Work function and density of states near the Fermi level, films that contain nickel

The table lists work function and density of states near the Fermi level for 16 films that contain nickel. All values are calculated with optB88-vdW in SIESTA 5.4.2. Crystal structures relaxed with PBE before these calculations.

| crystal | crystal structure | film | work function (eV) | DOS within 0.2 eV of the Fermi level (states/eV per atom) |
|---|---|---|---|---|
| Ni3Sn4(110) | C2/m | 3.9 Å | 4.3 | 0.79 |
| Ta2Ni(101) | I4/mcm | 9.6 Å | 4.0 | 1.10 |
| NiPtSi2(010) | Pmc2_1 | 11.7 Å | 4.7 | 0.49 |
| Cd2Ni3Sn2(001) | C2/m | 14.7 Å | 4.2 | 0.68 |
| AlNiAg(110) | I4mm | 6.4 Å | 4.5 | 0.40 |
| Ni3Ir(11-20) | R-3m | 5.2 Å | 4.7 | 2.16 |
| CoNiSiGe(001) | P2_1/m | 17.8 Å | 4.5 | 0.56 |
| NiPdGe2(010) | Pmn2_1 | 11.2 Å | 4.6 | 0.46 |
| Al2Ni(010) | P2_1/m | 7.0 Å | 4.1 | 0.53 |
| NiPtTe2(10-10) | P-3m1 | 10.8 Å | 4.8 | 0.64 |
| NiRe3(0001) | P6_3/mmc | 4.4 Å | 5.1 | 1.35 |
| Ni3Sn(0001) | P6_3/mmc | 4.3 Å | 4.7 | 1.46 |
| Ni3P2Cl2(010) | C2/m | 6.3 Å | 5.5 | 0.45 |
| AlNi2As(010) | Pmc2_1 | 11.4 Å | 4.8 | 0.51 |
| FeNi4(100) | C2/m | 7.2 Å | 4.7 | 1.44 |
| MnFeNi2(110) | Pmmm | 4.2 Å | 4.4 | 0.93 |

Of all entries, Ni3Ir(11-20) has the highest density of states near the Fermi level and AlNiAg(110) the lowest density of states near the Fermi level, with 2.16 states/eV per atom and 0.40 states/eV per atom. Density of states near the Fermi level and work function show no clear relation in this table. Averaged over the 3 crystals that contain aluminium, density of states near the Fermi level is 0.48 states/eV per atom. The remaining crystals average 0.96 states/eV per atom.